Computed minimum direct gaps for crystals of space group R3m that contain sulfur

What follows are the calculated minimum direct gaps of 14 crystals of space group R3m that contain sulfur. The method was LDA, and the program was GPAW. The geometries used here were relaxed in advance with r2SCAN. The mean atomic mass comes from the formula alone, not from the calculations.

| crystal | minimum direct gap (eV) | mean atomic mass (u) |
|---|---|---|
| GeSnSeS | 0.37 | 76 |
| CdPbTeS | 0.76 | 120 |
| Zn3HgSeS3 | 0.84 | 71 |
| ZnCdSeS | 0.86 | 72 |
| ZnAlAsS | 1.10 | 50 |
| Zn3CdSeS3 | 1.24 | 60 |
| Zn2SeS | 1.25 | 60 |
| BeCd3SeS3 | 1.29 | 65 |
| CaAlSbS | 1.39 | 55 |
| RbS3Cl | 1.59 | 43 |
| MgZnSeS | 1.72 | 50 |
| MgZn3SeS3 | 1.83 | 49 |
| ZnAlPS | 1.87 | 39 |
| Zn3BeSeS3 | 2.21 | 48 |

The minimum direct gap is largest for Zn3BeSeS3 (2.21 eV) and smallest for GeSnSeS (0.37 eV). Look down the table, and a pattern appears. A higher mean atomic mass generally goes with a smaller minimum direct gap. BeCd3SeS3 and ZnAlAsS break the pattern. The mean atomic mass of BeCd3SeS3, 65 u, is higher than the 50 u of ZnAlAsS. Even so, its minimum direct gap is larger: 1.29 eV against 1.10 eV. A similar case involves MgZn3SeS3 and RbS3Cl. Here MgZn3SeS3 has the higher mean atomic mass of the two, 49 u compared with 43 u. But its minimum direct gap, 1.83 eV, is larger than the 1.59 eV found for RbS3Cl.